# Work function and surface energy of films with (100) faces

I run PBEsol calculations in VASP for 8 films with (100) faces, and the table shows the resulting work function and surface energy.

```
crystal        crystal structure    film  work function (eV)  surface energy (J/m²)
NiIr2Si6(100)             I4/mmm   7.9 Å                 4.9                    1.6
WP2(100)                  Cmc2_1   9.5 Å                 4.9                    2.6
Si7C(100)                   C2/m   3.7 Å                 4.8                    0.6
MnFeGe2(100)                P2_1  13.9 Å                 4.3                    1.6
MnFe5(100)                  P2/m   4.8 Å                 4.2                    3.0
ThPd2Si2(100)             I4/mmm   8.4 Å                 4.2                    1.9
CeNi2B2C(100)             I4/mmm   5.4 Å                 3.9                    2.3
BaPb(100)                   Cmcm   5.3 Å                 2.3                    0.7
```

Sorting by work function does not bring the surface energy into any clear order in this set.